The table below collects the calculated formation energy, density and density of states near the Fermi level of 12 crystals that contain molybdenum, obtained with PBEsol in ABINIT 10.8.3.

| crystal | structure | formation energy (eV/atom) | density (g/cm³) | DOS within 0.2 eV of the Fermi level (states/eV per atom) |
|---|---|---|---|---|
| Nb3MoN4 | P-6m2 | −1.095 | 8.7 | 0.3 |
| HfMo3N4 | P-6m2 | −0.712 | 10.6 | 0.5 |
| HfMoSi | P-62m | −0.678 | 10.4 | 1.0 |
| TaMoCN | P4/mmm | −0.506 | 12.1 | 0.6 |
| HfMoC | P3m1 | −0.477 | 11.5 | 0.7 |
| NbAlMoC | P-6m2 | −0.408 | 6.9 | 0.4 |
| WMoSi3Ge | Amm2 | −0.405 | 8.8 | 0.1 |
| Ti2RuMo | Heusler | −0.394 | 8.3 | 0.9 |
| NbCrMo2C2 | P3m1 | −0.208 | 8.3 | 0.5 |
| TaMo | CsCl type | −0.189 | 14.1 | 0.6 |
| VMo3 | Fm-3m | −0.103 | 9.6 | 0.5 |
| TaNbMo2 | Cmm2 | −0.068 | 11.8 | 0.6 |

Of the crystals listed, TaNbMo2 has the highest formation energy, −0.068 eV/atom, and Nb3MoN4 the lowest, −1.095 eV/atom. Judging from this table, the density says little about the formation energy. Averaged over the 3 crystals that contain nitrogen, the formation energy comes to −0.771 eV/atom, while the others average −0.326 eV/atom. Similar in density (8.7 g/cm³ and 8.8 g/cm³), the crystals Nb3MoN4 and WMoSi3Ge nonetheless differ markedly in formation energy, at −1.095 eV/atom and −0.405 eV/atom.